The table lists the calculated density, minimum direct gap and mean nearest-neighbour distance of 18 crystals that contain tellurium, obtained with PBE+D3 in Quantum ESPRESSO.

| crystal | structure | density (g/cm³) | minimum direct gap (eV) | mean nearest-neighbour distance (Å) |
|---|---|---|---|---|
| CaTe | rock salt | 4.38 | 2.545 | 3.1673 |
| SrTe | rock salt | 4.84 | 2.412 | 3.3287 |
| MgZnTe2 | P-4m2 | 4.65 | 1.621 | 2.6910 |
| ZnPbTe2 | P-4m2 | 5.93 | 1.306 | 2.7953 |
| Al4Te2SeS | P3m1 | 3.59 | 1.289 | 2.5251 |
| La2TeS2 | I4/mmm | 5.24 | 1.219 | 2.9773 |
| MgZnCdTe3 | P3m1 | 5.04 | 1.065 | 2.7270 |
| Zn3CdTe4 | P-43m | 5.67 | 1.043 | 2.6752 |
| Zn5CdTe6 | P3m1 | 5.65 | 0.945 | 2.6605 |
| ZnCdTe2 | P-4m2 | 5.70 | 0.864 | 2.7017 |
| Zn4HgTe5 | Imm2 | 6.15 | 0.676 | 2.6620 |
| ZnCd2Te3 | P3m1 | 5.69 | 0.676 | 2.7397 |
| Zn2TeSe | R3m | 5.49 | 0.544 | 2.4990 |
| Cd4HgTe5 | Imm2 | 6.11 | 0.345 | 2.8311 |
| Sb2TeSe2 | R3m | 6.11 | 0.336 | 2.9227 |
| Bi2Te3 | R-3m | 7.71 | 0.235 | 3.1195 |
| InTe | P6_3/mmc | 5.53 | 0.196 | 2.8267 |
| Cd2TeSe | R3m | 5.65 | 0.190 | 2.6952 |

SrTe has the largest mean nearest-neighbour distance in the table, at 3.3287 Å, and Zn2TeSe the smallest, at 2.4990 Å. The table shows no clear relation between minimum direct gap and mean nearest-neighbour distance.